## Calculated band gap and effective hole mass for crystals that contain gallium

In this exercise we look at 7 crystals that contain gallium. Their band gap and effective hole mass were calculated with LDA, using CP2K, and are listed in the table.

```json
[
  {"crystal": "AlGa2As2P (P3m1)", "band gap (eV)": 1.0, "hole mass (mₑ)": 0.14},
  {"crystal": "ZnAlGaSiAs4 (I-4)", "band gap (eV)": 1.2, "hole mass (mₑ)": 0.18},
  {"crystal": "Al3GaSb2As2 (Cmm2)", "band gap (eV)": 0.4, "hole mass (mₑ)": 0.18},
  {"crystal": "GaAl3N4 (Cm)", "band gap (eV)": 3.8, "hole mass (mₑ)": 0.68},
  {"crystal": "YAl2GaN4 (P3m1)", "band gap (eV)": 2.0, "hole mass (mₑ)": 0.79},
  {"crystal": "AlGaB2N4 (P3m1)", "band gap (eV)": 3.6, "hole mass (mₑ)": 0.84},
  {"crystal": "Al3GaO6 (Cm)", "band gap (eV)": 3.8, "hole mass (mₑ)": 3.87}
]
```

Averaged over the 3 crystals that contain arsenic, the band gap is 0.9 eV, compared with 3.3 eV for the rest. In most cases, a crystal with a larger band gap also has a larger effective hole mass. Compare GaAl3N4 with AlGaB2N4. The band gap of GaAl3N4 is larger (3.8 eV against 3.6 eV), while its effective hole mass is smaller (0.68 mₑ against 0.84 mₑ).